# Crystals of space group C222_1: volume per atom, lattice parameter c, transverse speed of sound and estimated Vickers hardness

We report here the volume per atom, lattice parameter c, transverse speed of sound and estimated Vickers hardness of 6 crystals of space group C222_1, each calculated with GFN1-xTB in tblite.

```
crystal	volume per atom (Å³)	c (Å)	transverse speed of sound (km/s)	estimated Vickers hardness (GPa)
In3AsP2	27.0	6.0073	2.1	3.20
AlGaIn3P5	24.4	5.8227	2.7	4.50
Si2Ge3Sn	24.4	5.8171	2.7	5.07
AlGa2As3	23.2	5.7101	2.5	4.32
AlGa2AsP2	22.3	5.6422	3.0	5.20
Si3GeSnC5	11.8	4.5392	5.0	17.45
```

There is a clear tendency for the volume per atom to be larger in crystals whose lattice parameter c is larger. Of all entries, In3AsP2 has the largest volume per atom (27.0 Å³) and Si3GeSnC5 the smallest (11.8 Å³). For the 3 entries that contain phosphorus, the mean volume per atom is 24.6 Å³, against 19.8 Å³ for the others.